Calculated with PET-OMAD-S+D3(BJ) in UPET, the bulk modulus and longitudinal speed of sound of 16 crystals of two elements are collected in the table below.

```
crystal,bulk modulus (GPa),longitudinal speed of sound (km/s)
InAs (wurtzite),58.5,3.96
AlN (P6_3/mmc),218.5,10.37
InSb (zinc blende),37.1,3.31
GaSb (zinc blende),53.1,3.90
CuBr (zinc blende),61.1,3.58
GeO2 (P4_2/mnm),235.4,8.00
InN (wurtzite),138.7,5.38
SnC7 (P-43m),285.0,10.13
LiBr (wurtzite),23.2,3.09
BAs (zinc blende),140.3,7.34
ZnSe (P6_222),77.0,4.49
SrS (rock salt),57.0,5.15
HfSe2 (Pa-3),94.2,3.98
CuCl (zinc blende),69.9,4.15
AlN (NiAs type),259.6,11.38
AlAs (wurtzite),70.3,5.50
```

The longitudinal speed of sound and the bulk modulus tend to rise together: crystals with a higher longitudinal speed of sound mostly show a higher bulk modulus. The tendency does not hold for SrS and HfSe2. Of the two, SrS has the higher longitudinal speed of sound (5.15 km/s against 3.98 km/s), while its bulk modulus is lower: 57.0 GPa against 94.2 GPa.

Among these crystals, AlN (NiAs type) has the highest longitudinal speed of sound, at 11.38 km/s, while LiBr has the lowest, at 3.09 km/s. Averaged over the 3 crystals that contain aluminium, the longitudinal speed of sound comes to 9.08 km/s. For the others the mean is 5.11 km/s.